**Minimum direct gaps of crystals that contain tungsten**

Calculations with LAK in VASP provide the minimum direct gaps of the 12 crystals that contain tungsten shown in the table below. The crystal structures had been relaxed beforehand with rev-vdW-DF2. The column of mean atomic mass is obtained from the formula of each crystal rather than from the calculations.

| crystal | minimum direct gap (eV) | mean atomic mass (u) |
|---|---|---|
| WMoO6 (Amm2) | 1.381 | 47.0 |
| WMo3S8 (P-6m2) | 1.648 | 60.7 |
| WSnS4 (P-6m2) | 1.358 | 71.8 |
| NbReW2S8 (Pmm2) | 1.421 | 75.3 |
| WMo3Se8 (P-6m2) | 1.419 | 92.0 |
| WMoTe2S2 (P3m1) | 1.390 | 99.9 |
| WMo3Te2Se6 (P3m1) | 1.062 | 100.1 |
| W3MoSe8 (Pmm2) | 1.315 | 106.6 |
| W3MoTe3Se5 (P3m1) | 0.549 | 118.8 |
| WMo3Te8 (Pmm2) | 0.934 | 124.4 |
| WMoTe4 (P-3m1) | 1.026 | 131.7 |
| W3MoTe8 (P-6m2) | 0.956 | 139.0 |

The minimum direct gap is largest for WMo3S8, at 1.648 eV, and smallest for W3MoTe3Se5, at 0.549 eV. The mean atomic mass and the minimum direct gap move in opposite directions in most cases, though not in every pair of crystals. One departure concerns NbReW2S8 and WMoO6. With a mean atomic mass of 75.3 u, NbReW2S8 exceeds WMoO6 (47.0 u), while its minimum direct gap, at 1.421 eV, is larger than that of WMoO6, at 1.381 eV. Separating out the 6 crystals that contain tellurium gives a mean minimum direct gap of 0.986 eV for this group and 1.424 eV for the others.